# Energy above the bulk, electron affinity, ionisation energy and minimum direct gap of sheets that contain germanium from calculation

Here you find 9 sheets that contain germanium with their energy above the bulk, electron affinity, ionisation energy and minimum direct gap, each calculated with rev-vdW-DF2 in Quantum ESPRESSO.

| crystal | form | energy above the bulk (J/m²) | electron affinity (eV) | ionisation energy (eV) | minimum direct gap (eV) |
|---|---|---|---|---|---|
| GeSn3O4 | single layer | 0.4 | 2.844 | 5.6 | 2.80 |
| Ge4Se3S | single layer | 0.5 | 3.489 | 4.8 | 1.28 |
| Ge2BrN | single layer | 0.3 | 4.507 | 5.6 | 1.23 |
| GeSn2Se6 | single layer | 0.3 | 5.648 | 6.1 | 0.79 |
| Ge2Sb2S5 | single layer | 0.3 | 5.079 | 5.8 | 0.77 |
| Ge2Sb2Se5 | single layer | 0.3 | 4.863 | 5.5 | 0.74 |
| GeC | 5 layers | 0.3 | 4.558 | 5.1 | 0.56 |
| La2GeI2 | 2 layers | 0.2 | 4.628 | 5.0 | 0.37 |
| GeSnSe2S2 | single layer | 0.3 | 5.832 | 6.0 | 0.30 |

GeSnSe2S2 has the largest electron affinity in the table, 5.832 eV, and GeSn3O4 has the smallest, 2.844 eV. As the electron affinity rises, the minimum direct gap tends to fall. GeSn2Se6 does not fit this tendency: its electron affinity is larger than that of GeC (5.648 eV against 4.558 eV), yet its minimum direct gap is larger, 0.79 eV against 0.56 eV.